Distance to the site's neighbours and change in volume per atom of point defects in crystals that contain phosphorus

PET-OMat-S calculations performed in UPET provide the distance to the site's neighbours and change in volume per atom of the 6 point defects in crystals that contain phosphorus collected here.

| crystal | crystal structure | defect | mean distance to neighbours (Å) | change in volume (%) |
|---|---|---|---|---|
| B5As2P3 | Imm2 | 6.67% S | 2.02 | -0.1 |
| AlIn2P3 | I-4m2 | Ru-doped, cell of 30 atoms | 2.30 | -2.1 |
| WP | WC type | 25% S | 2.47 | 0.0 |
| Al2In3AsP4 | Cm | Hg-doped, cell of 30 atoms | 2.59 | 0.0 |
| NbP | I4_1md | 25% Se | 2.60 | 2.6 |
| Al4AsP3 | Amm2 | 12.5% Pb | 2.66 | 4.3 |

Change in volume per atom and distance to the site's neighbours are positively correlated in this set: crystals whose change in volume per atom is larger mostly have a larger distance to the site's neighbours. This does not apply to every pair. B5As2P3 with 6.67% S has a larger change in volume per atom than Ru-doped AlIn2P3 (-0.1 % and -2.1 %) and nevertheless a smaller distance to the site's neighbours (2.02 Å and 2.30 Å).